# Computed density of states near the Fermi level, degree of spin polarisation near the Fermi level and net spin moment per atom for crystals of space group P4/mmm

This entry collects 11 crystals of space group P4/mmm. For each one I list the density of states near the Fermi level, degree of spin polarisation near the Fermi level and net spin moment per atom, calculated in Quantum ESPRESSO at the PBEsol level.

```
crystal    DOS within 0.2 eV of the Fermi level (states/eV per atom)  degree of spin polarisation (%)  net moment per atom (μB)
La2TiGaO6                                                        0.3                            39.10                      0.06
Sr2TiCrO6                                                        0.3                            95.34                      0.20
Sr2HfCrO6                                                        0.4                            99.99                      0.20
Ca2MnCuO6                                                        0.6                            56.64                      0.23
Ca2MnNiO6                                                        0.7                            58.98                      0.25
BaCaCr2O6                                                        0.7                            85.30                      0.39
MnAl2Cu                                                          0.4                            14.23                      0.52
Ni3Pd                                                            1.6                            75.11                      0.55
Mn6AlCuC2                                                        0.7                            16.32                      1.04
MnGa                                                             0.5                            27.13                      1.22
FeCo6Pt                                                          1.1                            67.94                      1.64
```

The 6 crystals that contain oxygen have a mean density of states near the Fermi level of 0.5 states/eV per atom, the others one of 0.9 states/eV per atom. I see a tendency for the net spin moment per atom to be larger where the density of states near the Fermi level is higher. Ca2MnNiO6 and MnGa do not fit the trend: density of states near the Fermi level 0.7 states/eV per atom against 0.5 states/eV per atom, yet net spin moment per atom 0.25 μB against 1.22 μB, so the net spin moment per atom of Ca2MnNiO6 is smaller.